Calculations with revPBE+D3(BJ) in VASP provided the minimum direct gap and mean nearest-neighbour distance of 10 crystals that contain zinc, which are summarized in the table below. Note on the table: the mean atomic mass follows from the formula and is not an output of the calculations.

| crystal | mean atomic mass (u) | minimum direct gap (eV) | mean nearest-neighbour distance (Å) |
|---|---|---|---|
| ZnCdTeSe (R3m) | 96.1 | 0.889 | 2.536 |
| Zn2SeS (P-4m2) | 60.4 | 1.804 | 2.357 |
| Zn2SeS (Cm) | 60.4 | 1.814 | 2.347 |
| Cu2ZnSnS4 (I-42m) | 54.9 | 0.171 | 2.298 |
| Zn3CdF8 (Pm-3m) | 38.4 | 3.290 | 2.231 |
| MgZnO2 (R-3m) | 30.4 | 3.009 | 2.109 |
| CaZn5O6 (P3m1) | 38.6 | 0.948 | 2.004 |
| MgZn5O6 (P3m1) | 37.3 | 1.065 | 1.985 |
| MgZnO2 (P3m1) | 30.4 | 1.858 | 1.978 |
| MgZnO2 (Pmn2_1) | 30.4 | 1.778 | 1.975 |

- The mean nearest-neighbour distance ranges from 1.975 Å for MgZnO2 (Pmn2_1) to 2.536 Å for ZnCdTeSe.
- When the crystals are compared pairwise, the one with the larger mean nearest-neighbour distance mostly has the higher mean atomic mass too.
- Against this trend, MgZnO2 (R-3m) has a larger mean nearest-neighbour distance than MgZn5O6 (2.109 Å versus 1.985 Å), and still the mean atomic mass of MgZnO2 (R-3m) is lower: 30.4 u against 37.3 u.